### Films that contain ruthenium and their work function and density of states near the Fermi level

Below are 9 films that contain ruthenium. Their work function and density of states near the Fermi level were calculated with LDA. The program was VASP. Structure relaxation was done separately, with r2SCAN.

\begin{tabular}{lrrrr}
\hline
crystal & crystal structure & film & work function (eV) & DOS within 0.2 eV of the Fermi level (states/eV per atom) \\
\hline
RuO2(100) & rutile & 8.9 Å & 5.99 & 0.586 \\
GaRu3(100) & I4/mmm & 5.6 Å & 5.13 & 1.562 \\
IrRu(11-20) & R-3m & 8.1 Å & 4.94 & 1.411 \\
TiAlRu2(110) & P4/mmm & 4.3 Å & 4.83 & 1.244 \\
TiAlCoRu(110) & F-43m & 10.4 Å & 4.75 & 0.571 \\
ThRu2Ge2(100) & I4/mmm & 8.5 Å & 4.49 & 0.711 \\
Al4CuRu(100) & I422 & 11.9 Å & 4.40 & 0.470 \\
Zr3Ru2MoSi3(010) & Amm2 & 17.7 Å & 4.18 & 0.546 \\
Sc3AuRu2(101) & P4/mmm & 12.3 Å & 3.65 & 0.560 \\
\hline
\end{tabular}

No crystal in the table has a density of states near the Fermi level above that of GaRu3(100), which is 1.562 states/eV per atom. No crystal has one below that of Al4CuRu(100), which is 0.470 states/eV per atom. The density of states near the Fermi level and the work function tend to rise together. There may be exceptions. Compare IrRu(11-20) with RuO2(100). IrRu(11-20) has a density of states near the Fermi level of 1.411 states/eV per atom, RuO2(100) one of 0.586 states/eV per atom. Still, IrRu(11-20) has a smaller work function, with 4.94 eV against 5.99 eV. Compare TiAlCoRu(110) with Sc3AuRu2(101). The density of states near the Fermi level is almost equal, 0.571 states/eV per atom against 0.560 states/eV per atom. The work function is not, 4.75 eV against 3.65 eV.